# Table of formation energy, volume per atom and density of states near the Fermi level for crystals that contain tantalum

Here are 17 crystals that contain tantalum with their formation energy, volume per atom and density of states near the Fermi level. The values come from PBEsol calculations run in VASP.

| crystal | structure | formation energy (eV/atom) | volume per atom (Å³) | DOS within 0.2 eV of the Fermi level (states/eV per atom) |
|---|---|---|---|---|
| TaAs2 | I4/mmm | -0.319 | 16.35 | 0.44 |
| TiTa2Si6 | C222 | -0.625 | 14.15 | 0.23 |
| Ta3Mo3C2N | P3 | -0.547 | 12.78 | 0.42 |
| TiTaNb2 | Pmmm | 0.032 | 17.19 | 1.62 |
| TaIr2W | P4/mmm | -0.445 | 15.17 | 0.63 |
| Ba2HfTaO6 | P4/mmm | -3.260 | 13.88 | 0.20 |
| Ti2Ta2NbNi5 | P4/mmm | -0.243 | 13.45 | 1.03 |
| Ta6GaPb | Pm-3 | 0.097 | 17.86 | 1.34 |
| Ta3W2C5 | R-3m | -0.321 | 10.68 | 0.33 |
| ScTaCdAs | Pmmn | -0.193 | 20.01 | 0.63 |
| ZrTa2Nb2N5 | R-3m | -1.320 | 10.73 | 0.41 |
| TaN | P-62m | -1.364 | 11.24 | 0.10 |
| TaVBe2B2 | P-6m2 | -0.601 | 9.11 | 0.13 |
| ZrTaW2Si4 | Pm | -0.345 | 15.05 | 0.62 |
| HfTa3C4 | C2/m | -0.788 | 11.23 | 0.28 |
| TaVWSi6 | I4mm | -0.493 | 13.44 | 0.27 |
| HfTa2NbN4 | P2/m | -1.353 | 10.69 | 0.38 |

The largest volume per atom belongs to ScTaCdAs (20.01 Å³), the smallest to TaVBe2B2 (9.11 Å³). As a rule, though with exceptions, the volume per atom is larger where the density of states near the Fermi level is higher. This does not hold for ZrTa2Nb2N5 and Ba2HfTaO6, though: the density of states near the Fermi level of ZrTa2Nb2N5 is higher (0.41 states/eV per atom compared with 0.20 states/eV per atom), yet its volume per atom is smaller than that of Ba2HfTaO6 (10.73 Å³ compared with 13.88 Å³). A further exception: Ta3Mo3C2N has a higher density of states near the Fermi level than TiTa2Si6 (0.42 states/eV per atom and 0.23 states/eV per atom), and still its volume per atom of 12.78 Å³ is smaller than the 14.15 Å³ of TiTa2Si6. Mean volume per atom: 11.36 Å³ for the 4 crystals that contain nitrogen, 14.43 Å³ for all others.